Crystals that contain cobalt: calculated maximum atomic spin moments

The maximum atomic spin moments of 13 crystals that contain cobalt were determined by RPBE calculations in VASP and are presented below. Prior to these calculations, all structures had been relaxed using PBEsol. The mean atomic mass is fixed by the chemical formula and therefore does not depend on the calculations.

```
crystal	structure	mean atomic mass (u)	max. spin moment of an atom (μB)
InFeCo2	Heusler	72.1	2.814
Cr4CoCuO8	F-43m	32.7	2.766
Al4CoCuO8	F-43m	25.6	2.683
MnFeCoNi	Pmm2	57.1	2.524
CoCuRh4O8	F-43m	47.3	2.415
CoCuIr4O8	F-43m	72.8	2.398
Co10NiPd5	Pm	73.8	1.845
Co10NiPt5	Pm	101.5	1.827
CoRu	R-3m	80.0	1.069
LuCoRh	Imma	112.3	0.880
In2CoNi	P4/mmm	86.8	0.763
Co3Pt3Mo2	Pmmm	119.2	0.748
CoTe2	Pnnm	104.7	0.327
```

Among the crystals considered, InFeCo2 has the largest maximum atomic spin moment (2.814 μB), while CoTe2 has the smallest (0.327 μB). A higher mean atomic mass is, for the most part, accompanied by a smaller maximum atomic spin moment. One departure from the trend concerns InFeCo2 and Al4CoCuO8: the mean atomic mass of InFeCo2 is higher (72.1 u versus 25.6 u), yet its maximum atomic spin moment (2.814 μB) is larger than that of Al4CoCuO8 (2.683 μB). The mean maximum atomic spin moment is 2.566 μB for the 4 crystals that contain copper and 1.422 μB for all others.